Table of density, effective hole mass and effective electron mass for crystals that contain arsenic

For 10 crystals that contain arsenic, the density, effective hole mass and effective electron mass were calculated with PBEsol using GPAW 26.7.0. The results are given in the table below.

| crystal | density (g/cm³) | hole mass (mₑ) | electron mass (mₑ) |
|---|---|---|---|
| BaInAs (P3m1) | 5.70 | 0.2 | 0.433 |
| BAs (zinc blende) | 5.23 | 0.2 | 0.289 |
| Li18SbAs5 (P-62m) | 2.60 | 0.5 | 0.278 |
| Zn3Al3SbAs2Se3 (Cm) | 4.60 | 0.2 | 0.106 |
| Zn3Al3Sb2AsSe3 (Cm) | 4.66 | 0.2 | 0.097 |
| Al2In2As3P (Fmm2) | 4.54 | 0.1 | 0.075 |
| AlInAs2 (Pmn2_1) | 4.78 | 0.1 | 0.056 |
| AlInAs2 (Pmc2_1) | 4.78 | 0.1 | 0.055 |
| AlGa2As3 (Cc) | 4.71 | 0.1 | 0.055 |
| AlGa5As6 (Cm) | 4.96 | 0.1 | 0.035 |

Of the crystals in the table, BaInAs had the highest density (5.70 g/cm³) and Li18SbAs5 the lowest density (2.60 g/cm³). No clear relation between the density and the effective hole mass was found in this table. For the 3 crystals that contain antimony, the density averaged 3.95 g/cm³. The other crystals averaged 4.96 g/cm³.